We calculated the band gaps of 16 crystals that contain nitrogen with PBEsol, using FLEUR, and the results are collected in the following table. Structural relaxation had been carried out beforehand using HSE06. The mean atomic mass listed in the table follows from the composition and requires no calculation.

| crystal | structure | mean atomic mass (u) | band gap (eV) |
|---|---|---|---|
| BN | wurtzite | 12 | 4.95 |
| BN | zinc blende | 12 | 4.30 |
| MgBe2N2 | P-3m1 | 14 | 4.04 |
| GaAl3N4 | Amm2 | 26 | 3.18 |
| ScAl3N4 | P-43m | 23 | 3.16 |
| GaBN2 | P-4m2 | 27 | 3.04 |
| GaAlN2 | Cmmm | 31 | 2.86 |
| ScGa3N4 | P-43m | 39 | 2.33 |
| Ga3AlN4 | Amm2 | 37 | 2.25 |
| Li6NCl3 | P-3m1 | 16 | 2.12 |
| Li6I3N | P-3m1 | 44 | 2.05 |
| CaNbNO2 | P4mm | 36 | 1.88 |
| Sr2NF | Fd-3m | 52 | 1.39 |
| BaTaNO2 | P4mm | 73 | 1.27 |
| MgScNO | P4/mmm | 25 | 0.79 |
| LuYN2 | P-3m1 | 73 | 0.00 |

The band gap is largest for BN (wurtzite) (4.95 eV) and smallest for LuYN2 (0.00 eV). For most of the crystals, a larger band gap goes together with a lower mean atomic mass.

One departure from the trend involves ScGa3N4 and MgScNO: ScGa3N4 has the larger band gap of the two (2.33 eV versus 0.79 eV) but the higher mean atomic mass (39 u versus 25 u). Averaged over the 3 crystals that contain boron, the band gap is 4.10 eV, and over the others 2.10 eV.